Each of the 9 crystals of space group Pmm2 in this table has its maximum zone-centre phonon frequency without LO shift, formation energy and density given, calculated with PET-MAD-S 1.6 in UPET. These results say nothing about whether every crystal here can actually be made. Some exist only on paper.

| crystal | max. phonon at Γ, no LO shift (cm⁻¹) | formation energy (eV/atom) | density (g/cm³) |
|---|---|---|---|
| Y2HfNb | 163.8 | 0.27 | 7.371 |
| GaIn3As2N2 | 485.2 | -0.08 | 6.131 |
| GaInBiAs | 216.1 | -0.17 | 6.455 |
| ZrWC2 | 641.2 | -0.25 | 10.459 |
| BaCaAg2Si2 | 311.4 | -0.33 | 4.890 |
| TiWC2 | 624.1 | -0.36 | 10.075 |
| CaCdAsI | 247.4 | -0.91 | 3.847 |
| LaPt2GeAs | 216.8 | -1.03 | 11.460 |
| Zr2CdPbS6 | 396.5 | -1.17 | 4.356 |

The maximum zone-centre phonon frequency without LO shift and the formation energy vary here without any clear connection. GaInBiAs (maximum zone-centre phonon frequency without LO shift 216.1 cm⁻¹) and LaPt2GeAs (maximum zone-centre phonon frequency without LO shift 216.8 cm⁻¹) are nearly level in maximum zone-centre phonon frequency without LO shift. In formation energy they differ clearly, -0.17 eV/atom against -1.03 eV/atom. The maximum zone-centre phonon frequency without LO shift ranges from 163.8 cm⁻¹ for Y2HfNb up to 641.2 cm⁻¹ for ZrWC2.